Point defects in crystals that contain niobium compared by gap between filled and empty levels and maximum atomic spin moment

This brief covers 10 point defects in crystals that contain niobium. For each, it gives gap between filled and empty levels and maximum atomic spin moment. The values come from PBE calculations run in VASP.

```
crystal     crystal structure                                      defect  gap between filled and empty levels (eV)  max. spin moment of an atom (μB)
GdNbO4                   C2/c                                     12.5% N                                     0.376                              6.79
NbPO5                  P4/nmm                 P vacancy, cell of 27 atoms                                     0.000                              0.92
Sc2TaNbO8                  P2  Sc vacancy (site 2 of 2), cell of 23 atoms                                     0.000                              0.75
KNbO3                     R3m                Nb vacancy, cell of 34 atoms                                     0.000                              0.69
LaYNb2O8                   C2                   H-doped, cell of 24 atoms                                     0.369                              0.63
YNbO4                    P2/c                   H-doped, cell of 24 atoms                                     0.229                              0.43
NbVZnCdO7                  P1                  Bi-doped, cell of 44 atoms                                     0.000                              0.38
Lu2TaNbO8                  P2                   P-doped, cell of 24 atoms                                     0.572                              0.31
Li16Nb2N8O                R-3            N interstitial, cell of 28 atoms                                     0.734                              0.30
LaNbO4                 I4_1/a                  Ba-doped, cell of 24 atoms                                     0.000                              0.08
```

GdNbO4 with 12.5% N and H-doped LaYNb2O8 have nearly the same gap between filled and empty levels: 0.376 eV and 0.369 eV. Their maximum atomic spin moments differ clearly: 6.79 μB and 0.63 μB. Knowing the gap between filled and empty levels of a crystal here says little about its maximum atomic spin moment.